Listed in the table are the density and mean nearest-neighbour distance of 8 crystals that contain silicon, computed with rSCAN using the VASP 6.6.1 code. Unlike the other columns, the mean atomic mass needs no calculation of this kind, since it is fixed by the formula.

| crystal | structure | mean atomic mass (u) | density (g/cm³) | mean nearest-neighbour distance (Å) |
|---|---|---|---|---|
| IrSi | P2_13 | 110.15 | 13.7 | 2.467 |
| Ru4Si3Sn | R3 | 75.91 | 8.9 | 2.436 |
| NbW2Si5Ge | I4mm | 74.85 | 8.8 | 2.613 |
| MoSi2 | P6_222 | 50.71 | 6.3 | 2.555 |
| CdSiN2 | R3m | 42.13 | 5.8 | 1.827 |
| HfSi3Ge2N8 | C2 | 37.15 | 5.7 | 1.764 |
| Si3GeSn4 | Pmm2 | 78.97 | 4.8 | 2.575 |
| ZrSiO4 | I4_1/amd | 30.55 | 4.7 | 1.707 |

At one end of the range is NbW2Si5Ge, whose mean nearest-neighbour distance is largest in the table at 2.613 Å, and at the other end is ZrSiO4, whose mean nearest-neighbour distance is smallest, at 1.707 Å. If you sort the table by mean atomic mass, you will find that a higher mean atomic mass generally means a larger mean nearest-neighbour distance. IrSi and NbW2Si5Ge are an example that does not fit. Although the mean atomic mass of IrSi is higher (110.15 u, versus 74.85 u for NbW2Si5Ge), its mean nearest-neighbour distance is smaller (2.467 Å, versus 2.613 Å).